**Computed band gap and lattice parameter c for a set of crystals of space group R-3c that contain oxygen**

What follows is a table of band gap and lattice parameter c for 17 crystals of space group R-3c that contain oxygen, computed with the unnamed code at the r2SCAN level.

| crystal | band gap (eV) | c (Å) |
|---|---|---|
| LiOsO3 | 0.00 | 13.06 |
| Rh2O3 | 0.98 | 13.88 |
| MgCO3 | 5.82 | 14.95 |
| Cs6Cl4O | 2.52 | 16.80 |
| Sc2O3 | 4.75 | 14.22 |
| LaScO3 | 4.62 | 13.86 |
| LiWO3 | 0.00 | 13.52 |
| LaMnO3 | 0.00 | 13.38 |
| ScCoO3 | 1.10 | 12.08 |
| SrZrO3 | 4.25 | 14.18 |
| CoCO3 | 1.55 | 14.81 |
| NiCO3 | 3.05 | 14.65 |
| Ti2O3 | 0.00 | 13.77 |
| TiBiO3 | 0.00 | 12.73 |
| Gd2O3 | 4.23 | 15.23 |
| LuYO3 | 3.68 | 14.23 |
| ScTiO3 | 0.00 | 12.65 |

A larger band gap mostly goes together with a larger lattice parameter c in this set, with some exceptions. One departure from this trend is Sc2O3: its band gap of 4.75 eV is larger than that of Cs6Cl4O (2.52 eV), yet its lattice parameter c, 14.22 Å, is smaller than the 16.80 Å of Cs6Cl4O. In addition, the data set shows LaScO3 with a larger band gap than CoCO3 (4.62 eV and 1.55 eV, respectively), and LaScO3 still ends up with a smaller lattice parameter c, 13.86 Å as opposed to 14.81 Å. The 3 crystals that contain titanium have a mean band gap of 0.00 eV, compared with 2.61 eV for the rest.